### Work function and density of states near the Fermi level for films that contain cobalt

For 7 films that contain cobalt, the table gives the work function and density of states near the Fermi level, as calculated with vdW-DF2 in SIESTA. Structural relaxation was done separately, with PBEsol.

| crystal | crystal structure | film | work function (eV) | DOS within 0.2 eV of the Fermi level (states/eV per atom) |
|---|---|---|---|---|
| Co2Ni(0001) | CdI2 type | 18.0 Å | 5.07 | 1.070 |
| CoRh(10-10) | NiAs type | 6.8 Å | 4.93 | 1.538 |
| ZrCo2Si2(100) | I4/mmm | 7.4 Å | 4.37 | 1.005 |
| LaCo2B2(100) | I4/mmm | 7.1 Å | 3.71 | 0.711 |
| Fe2CoNi(110) | Pmmm | 6.1 Å | 4.84 | 1.071 |
| CoNiSiGe(010) | Pmc2_1 | 5.8 Å | 4.18 | 0.512 |
| CoCuGe2(100) | Pmn2_1 | 3.5 Å | 4.81 | 0.982 |

The work function tends to be larger where the density of states near the Fermi level is higher. This does not hold for CoRh(10-10) and Co2Ni(0001). The density of states near the Fermi level of CoRh(10-10), 1.538 states/eV per atom, exceeds the 1.070 states/eV per atom of Co2Ni(0001), but the work function of CoRh(10-10) is smaller: 4.93 eV against 5.07 eV. The work function is largest for Co2Ni(0001) (5.07 eV) and smallest for LaCo2B2(100) (3.71 eV).